Calculated with PBEsol in VASP, the minimum optical phonon frequency and shear modulus of 15 crystals of space group P-6m2 that contain arsenic are summarized in the following table. Only the mean atomic mass is derived from the formula, not from the calculations.

```
crystal	mean atomic mass (u)	min. optical phonon at Γ (cm⁻¹)	shear modulus (GPa)
NaSr2AsI2	87.83	37.7	11.27
BaNaAs	78.41	-31.8	12.05
CsSn2AsBr2	100.84	41.3	12.63
CsSr2AsI2	106.15	40.2	12.82
KSn2AsBr2	85.21	48.4	13.29
RbSr2AsBr2	82.57	40.5	13.59
Fe2AsI	78.38	90.0	17.35
CsZnAs	91.07	61.0	21.62
BaLiAs	73.06	78.6	24.53
K2Be2BiAs	63.35	44.4	24.81
BaPdAs	106.22	83.7	26.40
K2Be2SbAs	48.82	52.9	27.14
Na2Be2SbAs	43.45	56.6	28.87
Ba2AuPtAs2	136.09	48.5	31.80
Nb2AsP	72.93	210.0	115.18
```

Among the crystals listed, the highest shear modulus is found for Nb2AsP, at 115.18 GPa, while NaSr2AsI2 has the lowest, at 11.27 GPa. Across the table, minimum optical phonon frequency and shear modulus broadly rise together.

Exceptions do occur. Fe2AsI has a higher minimum optical phonon frequency than Ba2AuPtAs2 (90.0 cm⁻¹ against 48.5 cm⁻¹), yet its shear modulus is lower (17.35 GPa against 31.80 GPa). In BaLiAs and K2Be2SbAs we find one more exception: BaLiAs has the higher minimum optical phonon frequency (78.6 cm⁻¹ vs. 52.9 cm⁻¹), while its shear modulus is lower (24.53 GPa vs. 27.14 GPa).

The table reports imaginary phonon frequencies with a negative sign. A structure showing one or more of them is unstable in its present form.